# Point defects in crystals that contain tungsten: calculated change in volume per atom and density of states near the Fermi level

The table lists the change in volume per atom and density of states near the Fermi level of 14 point defects in crystals that contain tungsten, calculated with PBEsol in the unnamed code.

| crystal | crystal structure | defect | change in volume (%) | DOS within 0.4 eV of the Fermi level (states/eV per atom) |
|---|---|---|---|---|
| TaW2Mo2C5 | P3m1 | 16.7% Mn | −1.431 | 0.3 |
| Rh3W | P6_3/mmc | Ni-doped, cell of 24 atoms | −0.798 | 0.7 |
| Ir3W | P6_3/mmc | Cu-doped, cell of 24 atoms | −0.507 | 0.6 |
| TiAl6W | P4/mmm | V-doped, cell of 32 atoms | −0.229 | 0.3 |
| Zr3WMo2N6 | R3 | 11.1% Hf | −0.170 | 0.3 |
| CrW2MoN4 | Cm | C-doped, cell of 24 atoms | −0.099 | 0.6 |
| TaWMo | I4mm | Nb-doped, cell of 27 atoms | 0.025 | 0.5 |
| TaWC | P3m1 | O-doped, cell of 27 atoms | 0.092 | 0.4 |
| WSi2 | I4/mmm | 5.56% Fe | 0.259 | 0.3 |
| WMo | C2/m | Ta-doped, cell of 24 atoms | 0.434 | 0.5 |
| W | bcc | 6.25% Nb | 0.510 | 0.4 |
| WMo2 | C2/m | 6.25% Pb | 1.753 | 0.6 |
| WMoN2 | P3m1 | P-doped, cell of 36 atoms | 1.975 | 0.6 |
| WSiGe | Amm2 | 25% Sn | 3.857 | 0.2 |

The largest change in volume per atom here belongs to WSiGe with 25% Sn (3.857 %), and the smallest to TaW2Mo2C5 with 16.7% Mn (−1.431 %). Within this set, the change in volume per atom and the density of states near the Fermi level vary largely independently of each other.